Net spin moments per atom for crystals that contain platinum

The net spin moments per atom of 11 crystals that contain platinum in this table come from MS2 calculations in VASP 6.6.1. The crystal structures were relaxed beforehand with PBEsol. Mean atomic mass is fixed by the formula, so it is not a result of these calculations.

| crystal | mean atomic mass (u) | net moment per atom (μB) |
|---|---|---|
| Fe3CoPt2 (P3m1) | 102.8 | 1.82 |
| FePt2 (I4/mmm) | 148.7 | 1.23 |
| CoNiPtRu (Pmmm) | 103.4 | 1.13 |
| NiPt (R-3m) | 126.9 | 0.56 |
| Co6PdPt (P4/mmm) | 81.9 | 1.44 |
| Fe5Co3Pt2 (P4/mmm) | 84.6 | 2.06 |
| FeNiPt2 (P4/mmm) | 126.2 | 1.25 |
| Ni3Pt (Pmmm) | 92.8 | 0.69 |
| Fe9CoPdPt (Pm) | 71.9 | 2.28 |
| CoNiCuPt (Pmmm) | 94.1 | 0.76 |
| Fe6CoPt (P4/mmm) | 73.6 | 2.34 |

Net spin moment per atom ranges from 0.56 μB for NiPt to 2.34 μB for Fe6CoPt. The net spin moment per atom and the mean atomic mass tend to move in opposite directions: a larger net spin moment per atom mostly comes with a lower mean atomic mass.

FeNiPt2 does not fit this trend. Its net spin moment per atom is larger than that of Ni3Pt (1.25 μB against 0.69 μB), yet its mean atomic mass is higher (126.2 u against 92.8 u). FePt2 and CoNiCuPt likewise go against the tendency. The net spin moment per atom of FePt2 is larger (1.23 μB against 0.76 μB), and still its mean atomic mass is higher (148.7 u against 94.1 u). The 5 crystals that contain nickel have a mean net spin moment per atom of 0.88 μB, the others one of 1.86 μB.